**Minimum optical phonon frequencies across crystals of space group P4/nmm that contain oxygen**

The following table gives minimum optical phonon frequencies for 9 crystals of space group P4/nmm that contain oxygen. The values were obtained from LDA calculations performed with CP2K 2026.2. Unlike the other columns, the mean atomic mass is determined by the formula alone.

```
crystal  min. optical phonon at Γ (cm⁻¹)  mean atomic mass (u)
PbO                                86.68                 111.6
CuBiSeO                            49.53                  91.9
PbSO                             −154.64                  85.1
Sb2Se2O                           −55.80                  83.5
SnO                               114.30                  67.4
GeSnO2                             43.89                  55.8
CuSnO2                             19.46                  53.6
P2Se2O                           −367.78                  47.2
GeO                               118.64                  44.3
```

In terms of minimum optical phonon frequency, GeO (118.64 cm⁻¹) and P2Se2O (−367.78 cm⁻¹) mark the two ends of the range. Comparing minimum optical phonon frequency with mean atomic mass across the table reveals no clear trend. Of the crystals listed, 3 contain selenium. Their mean minimum optical phonon frequency is −124.68 cm⁻¹, while that of the others is 38.06 cm⁻¹. In the series GeO 118.64 cm⁻¹, SnO 114.30 cm⁻¹, PbO 86.68 cm⁻¹, where one element moves down its group, the minimum optical phonon frequency falls at each step. A negative number among the phonon frequencies below stands for an imaginary frequency, which marks the structure as unstable in its present form.